# Formation energy, mean nearest-neighbour distance and minimum direct gap of crystals that contain boron

The table lists the formation energy, mean nearest-neighbour distance and minimum direct gap of 10 crystals that contain boron, as calculated with rev-vdW-DF2 in Quantum ESPRESSO 7.5.

```
crystal    structure  formation energy (eV/atom)  mean nearest-neighbour distance (Å)  minimum direct gap (eV)
BN             P-6m2                       -1.37                               1.4502                      4.5
AlBN2            R3m                       -1.09                               1.6491                      4.0
B3AsN2            Cm                       -0.52                               1.5659                      1.5
ScB2N3          R-3c                       -1.14                               1.5577                      1.2
B3SbN2           R32                       -0.37                               1.5930                      1.1
Al3B5P8         Pmm2                        0.14                               1.9442                      1.0
B6AsN5         P-62m                       -0.74                               1.5116                      0.8
Al3B3AsN5       Amm2                       -0.55                               1.6232                      0.8
AlGaB2N4        P3m1                       -0.38                               1.7020                      0.8
BSb            P-6m2                        0.85                               2.1509                      0.3
```

A mean nearest-neighbour distance of 2.1509 Å is calculated for BSb, the largest value in the table. The smallest, 1.4502 Å, belongs to BN. A tendency is seen for the mean nearest-neighbour distance to be larger in crystals whose formation energy is higher. B3AsN2 does not follow this tendency. Compared with AlBN2, it has the higher formation energy (-0.52 eV/atom against -1.09 eV/atom), but the smaller mean nearest-neighbour distance (1.5659 Å against 1.6491 Å).